We ran PET-OMAD-S calculations in UPET for 11 crystals of space group P-4m2. The table gives the resulting minimum optical phonon frequency and basal-plane lattice thermal conductivity at 300 K for each of them.

| crystal | min. optical phonon at Γ (cm⁻¹) | basal-plane lattice thermal conductivity at 300 K (W/(m K)) |
|---|---|---|
| Cd2TeS | 40 | 4.9 |
| HgZnTe2 | 30 | 1.8 |
| ScInN2 | 155 | 65.7 |
| Mg3HgS4 | 36 | 4.5 |
| Al2Ga3InN6 | 88 | 75.5 |
| CuInS2 | 61 | 9.6 |
| Cd3HgS4 | 30 | 3.2 |
| Be4Te3Se | 76 | 51.4 |
| AlBN2 | 407 | 120.2 |
| InAlSb2 | 52 | 13.9 |
| GaInAs2 | 53 | 16.2 |

On the whole, a higher minimum optical phonon frequency tends to come with a higher basal-plane lattice thermal conductivity at 300 K. This does not hold for ScInN2 and Al2Ga3InN6. The minimum optical phonon frequency of ScInN2 is higher (155 cm⁻¹ against 88 cm⁻¹), but its basal-plane lattice thermal conductivity at 300 K of 65.7 W/(m K) is lower than the 75.5 W/(m K) of Al2Ga3InN6.